Calculated minimum direct gap and volume per atom of crystals that contain nitrogen

In what follows, 7 crystals that contain nitrogen are compared by their minimum direct gap and volume per atom, all calculated with HSE06 in the unnamed plane-wave code.

| crystal | minimum direct gap (eV) | volume per atom (Å³) |
|---|---|---|
| Al2In2P3N (Pmm2) | 0.909 | 19.879 |
| Sc6AsN5 (P31m) | 2.750 | 15.772 |
| Y2TaN3O (Immm) | 1.212 | 13.471 |
| AlGaIn2N4 (R3m) | 1.631 | 13.116 |
| Ga4CN2O (I-42m) | 2.854 | 11.762 |
| Sc2GaN3 (C2/c) | 2.581 | 10.712 |
| MnN (zinc blende) | 0.396 | 9.394 |

Judging from this table, the minimum direct gap says little about the volume per atom. Averaged over the 3 crystals that contain gallium, the minimum direct gap comes to 2.355 eV, while the others average 1.317 eV. Across the table, the minimum direct gap is largest for Ga4CN2O (2.854 eV) and smallest for MnN (0.396 eV).

It should be kept in mind that calculations like these say nothing about whether each crystal can be made, and some are known only on paper.